## The density of states near the Fermi level and surface energy of films that contain silicon

For 13 films that contain silicon we have calculated the density of states near the Fermi level and surface energy with PBEsol, using VASP 6.6.1, and the results are collected in the following table.

| crystal | crystal structure | film | DOS within 0.2 eV of the Fermi level (states/eV per atom) | surface energy (J/m²) |
|---|---|---|---|---|
| MgAl2Si2(11-20) | P-3m1 | 8.1 Å | 0.1 | 1.0 |
| Si2Ge3Pb(010) | Imm2 | 18.3 Å | 0.2 | 1.0 |
| NiRuSi4(100) | C2/m | 18.6 Å | 0.3 | 1.4 |
| MoSiC2(11-20) | P6_3mc | 4.6 Å | 0.3 | 2.0 |
| Si4GeC(010) | Imm2 | 5.5 Å | 0.3 | 1.4 |
| Pt2SiGe(010) | Pmc2_1 | 18.0 Å | 0.4 | 1.9 |
| CaSi(100) | Cmcm | 13.5 Å | 0.5 | 1.1 |
| Ti2WSi6(001) | C222 | 12.9 Å | 0.6 | 2.2 |
| ZrTiSi2(010) | Pmc2_1 | 10.3 Å | 0.7 | 2.5 |
| ZrSi2(001) | Fddd | 6.7 Å | 0.7 | 1.9 |
| Fe2Si(11-20) | P-3m1 | 7.8 Å | 1.0 | 2.5 |
| WMoSi4(001) | I4_1/amd | 3.9 Å | 1.1 | 2.6 |
| ScHfSi(10-10) | P6_3/mmc | 4.0 Å | 1.6 | 1.7 |

A higher density of states near the Fermi level mostly goes together with a higher surface energy in this table, although some crystals depart from this. ScHfSi(10-10) is an exception: its density of states near the Fermi level is higher than that of Ti2WSi6(001) (1.6 states/eV per atom against 0.6 states/eV per atom), yet its surface energy is lower, 1.7 J/m² against 2.2 J/m².